Sheets that contain tin: mean nearest-neighbour distance and density of states near the Fermi level

This table lists the mean nearest-neighbour distance and density of states near the Fermi level of 9 sheets that contain tin, as calculated with optB88-vdW in CP2K.

```
crystal            form  mean nearest-neighbour distance (Å)  DOS within 0.2 eV of the Fermi level (states/eV per atom)
Si3SnPbC3      2 layers                                 2.08                                                       0.22
TiTaSnS6   single layer                                 2.42                                                       0.20
TaSnS4         3 layers                                 2.49                                                       0.39
TiTaSnSe6  single layer                                 2.56                                                       0.22
NbSnSe4    single layer                                 2.66                                                       0.53
ZrSnSe4    single layer                                 2.74                                                       0.23
MoSnTe4    single layer                                 2.88                                                       0.76
HfSnTe4    single layer                                 2.92                                                       0.39
SnTeSe     single layer                                 2.97                                                       0.74
```

Of all entries, MoSnTe4 has the highest density of states near the Fermi level, at 0.76 states/eV per atom, and TiTaSnS6 the lowest, at 0.20 states/eV per atom. Mean nearest-neighbour distance and density of states near the Fermi level tend to rise together here: a higher density of states near the Fermi level mostly comes with a larger mean nearest-neighbour distance. One exception is TaSnS4: its density of states near the Fermi level is higher than that of ZrSnSe4 (0.39 states/eV per atom against 0.23 states/eV per atom), yet its mean nearest-neighbour distance is smaller (2.49 Å against 2.74 Å).